### Crystals that contain zinc: Young's modulus and elastic constant C13

This table contains calculated values of the Young's modulus and elastic constant C13 for 12 crystals that contain zinc. The calculations were made with SevenNet-0+D3(BJ) in SevenNet 0.13.0.

```
crystal             Young's modulus (GPa)  C13 (GPa)
ZnO (wurtzite)                        101      105.6
MgZn6O7 (R3m)                         100       92.0
ZnCdSiGeO6 (R3)                       138       87.5
ZnAl2SiAs4 (I-42m)                     70       57.5
Mg2ZnCdS4 (P3m1)                       52       44.4
ZnAlAsSe (R3m)                         68       44.3
ZnSe (P6_3mc)                          60       42.8
ZnSe (wurtzite)                        60       41.6
SrZnNF (P4/nmm)                        78       40.5
Zn4TeSe3 (P3m1)                        51       40.3
Zn5Hg2Te6S (R3m)                       31       36.1
ZnCl2 (P4_2/nmc)                       22       11.4
```

The elastic constant C13 mostly increases along with the Young's modulus. SrZnNF does not follow this tendency. Compared with Mg2ZnCdS4, it has the higher Young's modulus (78 GPa against 52 GPa), but the lower elastic constant C13 (40.5 GPa against 44.4 GPa). The mean elastic constant C13 is 95.0 GPa for the 3 crystals that contain oxygen and 39.9 GPa for all others in the table.